**Minimum direct gap and effective hole mass in a set of crystals that contain fluorine**

Here I report calculated minimum direct gap and effective hole mass for 8 crystals that contain fluorine. All values come from PBE calculations carried out in CP2K 2026.2. For the crystal structures, I relied on a prior relaxation performed with PBEsol.

| crystal | structure | minimum direct gap (eV) | hole mass (mₑ) |
|---|---|---|---|
| NaLi4F5 | I4/mmm | 8.0 | 2.311 |
| SrPbF4 | R-3m | 4.9 | 4.172 |
| PbF2 | Pnma | 4.5 | 1.677 |
| KNa2TlF6 | Fm-3m | 3.7 | 1.852 |
| Li4AgF5 | I4/mmm | 2.6 | 0.995 |
| KSnF3 | cubic perovskite | 1.6 | 0.212 |
| MgZnH2F2 | Cmmm | 1.1 | 0.757 |
| SrZnH2F2 | Cmmm | 0.8 | 0.416 |

In terms of effective hole mass, SrPbF4 (4.172 mₑ) and KSnF3 (0.212 mₑ) mark the two ends of the set. Crystals with a larger effective hole mass tend to have a larger minimum direct gap as well. An exception is found for SrPbF4 and NaLi4F5: the effective hole mass of SrPbF4 is larger (4.172 mₑ against 2.311 mₑ), yet its minimum direct gap is smaller (4.9 eV against 8.0 eV).